## Density, lattice parameter a and formation energy in crystals of space group Pmm2 that contain rhodium from calculations

I calculated the density, lattice parameter a and formation energy of 15 crystals of space group Pmm2 that contain rhodium with PBE. The program used was VASP. The results are collected in the table.

| crystal | density (g/cm³) | a (Å) | formation energy (eV/atom) |
|---|---|---|---|
| Fe2CoNiPt3Rh | 14.1 | 3.81 | -0.157 |
| Fe2CoPt3Rh2 | 14.3 | 3.79 | -0.140 |
| Ta3Co5Rh2Ru2 | 13.0 | 3.76 | -0.286 |
| FeNi2Rh | 9.5 | 3.61 | -0.060 |
| AgRh3B4 | 9.0 | 3.56 | 0.008 |
| AlCuRh2 | 9.0 | 2.79 | -0.400 |
| RhIr5 | 20.3 | 2.75 | 0.062 |
| Rh3Ir | 14.6 | 2.73 | 0.030 |
| RhRu5 | 12.2 | 2.72 | -0.001 |
| RhRu11 | 12.2 | 2.72 | -0.005 |
| CoRh2Ir | 13.9 | 2.70 | 0.023 |
| Co2RhIr | 13.5 | 2.67 | 0.032 |
| Co3Rh | 9.8 | 2.60 | 0.033 |
| Co2NiRh | 9.8 | 2.60 | 0.024 |
| Co5Rh | 9.5 | 2.57 | 0.029 |

The lattice parameter a ranges from 2.57 Å for Co5Rh to 3.81 Å for Fe2CoNiPt3Rh. When the lattice parameter a is larger, the formation energy is usually lower.

The trend does not hold for RhIr5 and Co2NiRh. RhIr5 has a lattice parameter a of 2.75 Å, while Co2NiRh has 2.60 Å. However, RhIr5 has a formation energy of 0.062 eV/atom, which is higher than the 0.024 eV/atom of Co2NiRh. AlCuRh2 and RhIr5 have nearly the same lattice parameter a, 2.79 Å and 2.75 Å. Their formation energy, however, is clearly different: -0.400 eV/atom against 0.062 eV/atom.